Calculations with r2SCAN in the unnamed code gave the elastic constant C12, elastic constant C11 and minimum direct gap of 12 crystals that contain scandium, which are collected in the table below. These calculations did not show whether all of the crystals could actually be made, and some of them existed only on paper.

```
crystal     structure  C12 (GPa)  C11 (GPa)  minimum direct gap (eV)
Sc3In2N5       I4/mmm      76.68      404.1                      1.0
ScAlBi2O6       P-6m2     142.65      195.9                      2.0
LaScAl2O6       P-3m1     129.15      231.8                      4.2
Li2ScInO4       I-4m2     144.09      256.9                      4.1
ScGa2InO6       P-3m1     159.50      307.9                      3.0
Ca2ScBiO6         R-3     115.20      266.8                      3.0
LiScCo4Se8      F-43m      64.29      105.8                      1.1
Sc3AlN4          R-3m     125.98      449.9                      1.9
ScAlO3            R3c     181.47      402.8                      5.4
LuSc2AlO6          R3     161.90      343.2                      5.0
Sc2ZnO4        spinel     123.59      247.1                      3.7
ScAlIn2O6       P-6m2     168.26      286.1                      3.1
```

A higher elastic constant C12 was usually found in the crystals whose minimum direct gap was larger. Compared with ScGa2InO6, LaScAl2O6 had a larger minimum direct gap, 4.2 eV against 3.0 eV, and yet a lower elastic constant C12, 129.15 GPa against 159.50 GPa, contrary to the tendency. Another such case was found for Sc2ZnO4 and ScAlBi2O6. Of the two, Sc2ZnO4 had the larger minimum direct gap, at 3.7 eV compared with 2.0 eV for ScAlBi2O6, but its elastic constant C12 was lower, at 123.59 GPa against 142.65 GPa. The largest minimum direct gap in the table was that of ScAlO3 (5.4 eV), and the smallest was that of Sc3In2N5 (1.0 eV).